## Density and volume per atom for a set of crystals that contain sodium

The following table gathers calculated density and volume per atom for 16 crystals that contain sodium. The calculations were performed in VASP at the PBE level. The mean atomic mass requires no calculation, being determined by the composition.

| crystal | density (g/cm³) | volume per atom (Å³) | mean atomic mass (u) |
|---|---|---|---|
| NaSrYWO6 (F-43m) | 5.6 | 14.3 | 47.9 |
| Na2Hg (P6_3/mmc) | 4.8 | 28.6 | 82.2 |
| NaBI4 (P4/mmm) | 4.3 | 35.0 | 90.2 |
| Na2ZrO2 (P-3m1) | 3.6 | 15.4 | 33.8 |
| NaSnS3 (R-3c) | 3.4 | 23.2 | 47.6 |
| Na2BrF (R-3m) | 3.0 | 19.8 | 36.2 |
| Rb3NaO2 (P1) | 2.9 | 29.2 | 51.9 |
| Na3BrO (Pm-3m) | 2.8 | 19.6 | 33.0 |
| Na6Cd2Mo (P6/mmm) | 2.6 | 32.0 | 51.0 |
| Na2Sb (I4_1md) | 2.6 | 35.7 | 55.9 |
| Na4HF3 (Pmmm) | 2.4 | 13.2 | 18.7 |
| NaCl (Amm2) | 2.3 | 21.5 | 29.2 |
| NaCl (NiAs type) | 2.1 | 23.1 | 29.2 |
| NaB (CsCl type) | 1.8 | 15.5 | 16.9 |
| NaBe4 (Pm-3m) | 1.6 | 12.5 | 11.8 |
| Na16H (P-4m2) | 1.0 | 35.6 | 21.7 |

On the whole, crystals with a higher density also have a higher mean atomic mass, though the tendency is not without exceptions. The tendency does not hold for Na2ZrO2 and Na2Sb. Although the density of Na2ZrO2 is higher (3.6 g/cm³ as against 2.6 g/cm³), its mean atomic mass of 33.8 u is lower than the 55.9 u of Na2Sb. Why should Na2Sb be less dense than Na2ZrO2 when its atoms are heavier? The answer is the volume per atom, 35.7 Å³ for Na2Sb as against 15.4 Å³, which more than offsets the greater mass. The density is highest for NaSrYWO6, with 5.6 g/cm³, and lowest for Na16H, with 1.0 g/cm³.

It is usual for PBE to give slightly too large a volume, and therefore slightly too low a density.